We consider 6 crystals that contain tin. Their maximum zone-centre phonon frequency without LO shift, elastic constant C44 and elastic constant C13, given in the table, are results of SevenNet-l3i5 calculations carried out in SevenNet 0.13.0.

```
crystal     structure  max. phonon at Γ, no LO shift (cm⁻¹)  C44 (GPa)  C13 (GPa)
MgCdGeSnO6         R3                                625.79       44.1       67.8
La2TiSnO6         R-3                                604.23       26.7       37.0
MgCdSn2O6          R3                                596.16       42.9       75.3
SnPbBi2O6         R-3                                542.18       29.0       27.5
Ge4Sn5C           R3m                                436.29       16.0       46.0
Mg2SnPCl3      P4/mmm                                267.67       18.7       34.8
```

On the whole, crystals with a higher elastic constant C44 also have a higher maximum zone-centre phonon frequency without LO shift. The tendency does not hold in every case. Compare MgCdSn2O6 and La2TiSnO6: the former has the higher elastic constant C44 (42.9 GPa against 26.7 GPa), but its maximum zone-centre phonon frequency without LO shift is lower (596.16 cm⁻¹ against 604.23 cm⁻¹).